For 10 films with (100) faces, ionisation energy, minimum direct gap and electron affinity were calculated with HSEsol in VASP, and the table gives the results. The structures used here had been relaxed with PBEsol.

| crystal | crystal structure | film | ionisation energy (eV) | minimum direct gap (eV) | electron affinity (eV) |
|---|---|---|---|---|---|
| ZrO2(100) | P4_2/nmc | 7.2 Å | 6.978 | 5.1 | 1.933 |
| SiGeO4(100) | P-42_1m | 4.3 Å | 10.013 | 5.0 | 5.037 |
| TiO2(100) | I4_1/amd | 7.5 Å | 8.286 | 4.3 | 4.457 |
| Li3ICl2(100) | I4/mmm | 11.6 Å | 5.822 | 4.2 | 1.666 |
| LiCuBr2(100) | Pmn2_1 | 4.0 Å | 6.562 | 4.1 | 2.429 |
| LaNbSi2O8(100) | I-4m2 | 10.3 Å | 8.113 | 3.9 | 4.202 |
| SnO2(100) | rutile | 4.8 Å | 9.283 | 3.4 | 6.031 |
| Si5Ge(100) | Imm2 | 3.9 Å, H-capped | 5.564 | 2.8 | 2.723 |
| SrZnAsF(100) | – | 8 Å, As at the surface | 4.057 | 1.7 | 2.329 |
| In4AsPN2(100) | – | 8 Å, As at the surface | 5.776 | 1.6 | 4.181 |

Electron affinity and ionisation energy tend to rise together in this table. Si5Ge(100) and ZrO2(100) go against this tendency. The electron affinity of Si5Ge(100) is 2.723 eV and that of ZrO2(100) is 1.933 eV, but the ionisation energy of Si5Ge(100), 5.564 eV, is lower than that of ZrO2(100), 6.978 eV. At the ends of the ionisation energy range stand SrZnAsF(100), with 4.057 eV, and SiGeO4(100), with 10.013 eV.